### Table of minimum direct gaps for crystals that contain tungsten

For 18 crystals that contain tungsten I ran HSE06@PBE calculations in GPAW to get the minimum direct gaps. The values are in the table. The crystal structures had been relaxed with r2SCAN before these calculations. Unlike the other columns, the mean atomic mass is not computed but read off the formula.

```
crystal	structure	minimum direct gap (eV)	mean atomic mass (u)
HfWO5	Pmm2	1.331	63.2
CaWO4	I4_1/a	5.907	48.0
BaWO4	I4_1/a	6.545	64.2
Sr2MgWO6	I4/m	4.836	47.9
SrWO4	I4_1/a	6.252	55.9
WO3	P6/mmm	2.965	58.0
Sr3WO6	Fm-3m	4.623	54.3
WMoO6	P4mm	1.804	47.0
WMoO6	Pc	3.492	47.0
WO3	P4/nmm	2.209	58.0
WSe3	P4/ncc	0.937	105.2
BaWO4	I4_1/amd	6.280	64.2
K3NaW2O6	P-3	3.252	50.3
ZrWO5	I4mm	3.203	50.7
WSnO4	Pnna	2.215	61.1
WMoO6	P4/nmm	1.796	47.0
WO3	Pbca	3.029	58.0
Ca3WO6	R-3	5.220	40.0
```

I checked whether the minimum direct gap tracks the mean atomic mass, and in this set it does not in any clear way. For HfWO5 and BaWO4 (I4_1/a) the mean atomic mass is almost the same (63.2 u, 64.2 u). The minimum direct gap is not: 1.331 eV for HfWO5, 6.545 eV for BaWO4 (I4_1/a).